Computed distance to the site's neighbours, change in volume per atom and substitution energy of lead-doped crystals

I calculated distance to the site's neighbours, change in volume per atom and substitution energy for 17 lead-doped crystals with PBEsol, using VASP 6.6.1. The results are collected in the table below.

```json
[
  {"crystal": "MgSc2Ga2", "crystal structure": "P4/mbm", "defect": "Pb-doped, cell of 30 atoms", "mean distance to neighbours (Å)": 2.9668, "change in volume (%)": 0.28, "substitution energy (eV)": -0.149},
  {"crystal": "Cd6SnSb", "crystal structure": "P4/mmm", "defect": "Pb-doped, cell of 32 atoms", "mean distance to neighbours (Å)": 3.1792, "change in volume (%)": 0.56, "substitution energy (eV)": 0.094},
  {"crystal": "GaSbP6", "crystal structure": "R3m", "defect": "Pb-doped, +2% biaxial strain in the (0001) plane, cell of 32 atoms", "mean distance to neighbours (Å)": 2.9297, "change in volume (%)": 3.17, "substitution energy (eV)": 0.291},
  {"crystal": "La2Al6AgAu", "crystal structure": "P4mm", "defect": "Pb-doped, cell of 30 atoms", "mean distance to neighbours (Å)": 2.8272, "change in volume (%)": 1.72, "substitution energy (eV)": 0.582},
  {"crystal": "LuNiBi", "crystal structure": "I-4m2", "defect": "Pb-doped, −1% biaxial strain in the (001) plane, cell of 24 atoms", "mean distance to neighbours (Å)": 2.7291, "change in volume (%)": 0.20, "substitution energy (eV)": 0.594},
  {"crystal": "SrAl2Si2", "crystal structure": "P-3m1", "defect": "Pb-doped, cell of 30 atoms", "mean distance to neighbours (Å)": 2.7164, "change in volume (%)": 2.02, "substitution energy (eV)": 1.219},
  {"crystal": "BaPtSb", "crystal structure": "P-6m2", "defect": "Pb-doped, cell of 24 atoms", "mean distance to neighbours (Å)": 2.6985, "change in volume (%)": 0.41, "substitution energy (eV)": 1.248},
  {"crystal": "ScGaBi2O6", "crystal structure": "R3", "defect": "Pb-doped, cell of 40 atoms", "mean distance to neighbours (Å)": 2.4217, "change in volume (%)": -0.26, "substitution energy (eV)": 1.255},
  {"crystal": "AlGaIn2As4", "crystal structure": "R3m", "defect": "Pb-doped, cell of 32 atoms", "mean distance to neighbours (Å)": 2.7476, "change in volume (%)": 2.66, "substitution energy (eV)": 1.290},
  {"crystal": "Ga4In3P7", "crystal structure": "Cm", "defect": "Pb-doped, cell of 28 atoms", "mean distance to neighbours (Å)": 2.6697, "change in volume (%)": 1.62, "substitution energy (eV)": 1.583},
  {"crystal": "ThGa2", "crystal structure": "P6/mmm", "defect": "Pb-doped, −0.75% biaxial strain in the (0001) plane, cell of 24 atoms", "mean distance to neighbours (Å)": 2.5771, "change in volume (%)": 1.07, "substitution energy (eV)": 1.840},
  {"crystal": "Ga3InN4", "crystal structure": "P3m1", "defect": "Pb-doped, cell of 32 atoms", "mean distance to neighbours (Å)": 2.2074, "change in volume (%)": 3.48, "substitution energy (eV)": 3.611},
  {"crystal": "Ga4SnO8", "crystal structure": "C2/m", "defect": "Pb-doped, cell of 26 atoms", "mean distance to neighbours (Å)": 2.1437, "change in volume (%)": 4.18, "substitution energy (eV)": 3.953},
  {"crystal": "TaNbC2", "crystal structure": "P-6m2", "defect": "Pb-doped, cell of 36 atoms", "mean distance to neighbours (Å)": 2.5013, "change in volume (%)": 1.97, "substitution energy (eV)": 4.250},
  {"crystal": "ScAlGa2N4", "crystal structure": "Pm", "defect": "Pb-doped, cell of 32 atoms", "mean distance to neighbours (Å)": 2.2643, "change in volume (%)": 1.98, "substitution energy (eV)": 5.985},
  {"crystal": "LaCrO3", "crystal structure": "R-3c", "defect": "Pb-doped, cell of 40 atoms", "mean distance to neighbours (Å)": 2.7049, "change in volume (%)": -0.31, "substitution energy (eV)": 5.988},
  {"crystal": "YNbO4", "crystal structure": "P2/c", "defect": "Pb-doped, cell of 24 atoms", "mean distance to neighbours (Å)": 2.4171, "change in volume (%)": 2.03, "substitution energy (eV)": 7.898}
]
```

I find the largest distance to the site's neighbours for Pb-doped Cd6SnSb (3.1792 Å) and the smallest for Pb-doped Ga4SnO8 (2.1437 Å). In most cases a higher substitution energy goes along with a smaller distance to the site's neighbours. Pb-doped LaCrO3 and Pb-doped ScGaBi2O6 are an exception. Pb-doped LaCrO3 has the higher substitution energy (5.988 eV against 1.255 eV). Yet its distance to the site's neighbours is larger, at 2.7049 Å against 2.4217 Å. Likewise, Pb-doped YNbO4 does not follow the tendency when compared with Pb-doped Ga4SnO8. With 7.898 eV it has the higher substitution energy (against 3.953 eV for Pb-doped Ga4SnO8), while its distance to the site's neighbours is larger than that of Pb-doped Ga4SnO8, at 2.4171 Å versus 2.1437 Å. Averaged over the 3 crystals that contain antimony, the distance to the site's neighbours is 2.9358 Å, against 2.5639 Å for the remaining ones.

I treat the defects as neutral and give their energies for exchange of atoms with the pure elements.